Results for point defects in crystals that contain titanium: change in volume per atom and distance to the site's neighbours

We calculated the change in volume per atom and distance to the site's neighbours of 8 point defects in crystals that contain titanium. The calculations used PET-OMat-S and were run in UPET.

| crystal | crystal structure | defect | change in volume (%) | mean distance to neighbours (Å) |
|---|---|---|---|---|
| Ti4AlN3 | P6_3/mmc | 5.56% O | 0.165 | 2.2208 |
| TiSiC2 | P3m1 | N-doped, cell of 36 atoms | -0.624 | 1.9879 |
| Zr2TiN3 | P-3m1 | Mn-doped, cell of 24 atoms | 0.866 | 2.2571 |
| Ba2ZrTiO6 | P4mm | N-doped, cell of 40 atoms | 0.312 | 1.8166 |
| TiFe2 | P6_3/mmc | 8.33% Mn | -0.787 | 2.7824 |
| Ti | hcp | 2.78% Hf | 0.699 | 2.9473 |
| ScTi3N4 | Cmmm | 6.25% C | 0.434 | 2.1440 |
| BaTiO3 | P6_3/mmc | Fe-doped, cell of 30 atoms | 0.609 | 2.0530 |

The change in volume per atom does not follow the distance to the site's neighbours in any clear way here. The distance to the site's neighbours is largest for Ti with 2.78% Hf (2.9473 Å) and smallest for N-doped Ba2ZrTiO6 (1.8166 Å). Ti4AlN3 with 5.56% O and Mn-doped Zr2TiN3 are close in distance to the site's neighbours, at 2.2208 Å and 2.2571 Å. In change in volume per atom they are far apart, at 0.165 % and 0.866 %.